### Calculated lattice parameter a, Young's modulus and bulk modulus of crystals with the wurtzite structure that contain oxygen

The table lists 6 crystals with the wurtzite structure that contain oxygen with their lattice parameter a, Young's modulus and bulk modulus. We calculate all values with PBE in VASP.

```
crystal,a (Å),Young's modulus (GPa),bulk modulus (GPa)
BeO,2.71,370,209
ZnO,3.29,112,129
MgO,3.31,126,115
MnO,3.44,63,116
CdO,3.68,53,92
HgO,3.82,22,73
```

The table shows a trend. The Young's modulus is usually lower in crystals whose lattice parameter a is larger. ZnO has a lattice parameter a of 3.29 Å and a Young's modulus of 112 GPa. MgO has a larger lattice parameter a, 3.31 Å. Its Young's modulus, 126 GPa, is nonetheless higher. This pair goes against the trend. HgO has the largest lattice parameter a in the table, at 3.82 Å. BeO has the smallest, at 2.71 Å. Follow one element down its group: ZnO 3.29 Å, CdO 3.68 Å, HgO 3.82 Å. The lattice parameter a rises at each step.